## Table of band gap and formation energy for crystals that contain oxygen

I calculated the band gap and formation energy of 10 crystals that contain oxygen with PBE in Quantum ESPRESSO, and the table below lists the results. Whether all of these crystals can be made is not something these calculations show. Some of them have only been proposed on paper.

| crystal | structure | band gap (eV) | formation energy (eV/atom) |
|---|---|---|---|
| CaCuSO | Cmcm | 0.0 | -1.35 |
| P2TeO8 | Pnnm | 0.0 | -1.41 |
| Zn2SiSnO6 | Cm | 1.9 | -1.67 |
| MgGa2SiO6 | P-6m2 | 0.6 | -1.96 |
| NbW2O8 | Cmmm | 0.0 | -2.22 |
| ZrHfTa2O8 | P-4m2 | 0.0 | -2.84 |
| ZrSiO4 | R-3m | 3.9 | -2.85 |
| Hf3SnO8 | Pmm2 | 2.6 | -2.98 |
| Sr4ZrHfO8 | P2/m | 3.5 | -3.14 |
| LuYAl2O6 | I-42m | 3.9 | -3.25 |

The formation energy ranges from -3.25 eV/atom for LuYAl2O6 to -1.35 eV/atom for CaCuSO. There is a tendency for the formation energy to be lower in crystals whose band gap is larger, but it does not hold for every pair. Compare Zn2SiSnO6 with ZrHfTa2O8: the first has the larger band gap (1.9 eV against 0.0 eV) and still the higher formation energy (-1.67 eV/atom against -2.84 eV/atom). The 3 crystals that contain hafnium have a mean formation energy of -2.99 eV/atom, the others one of -2.10 eV/atom.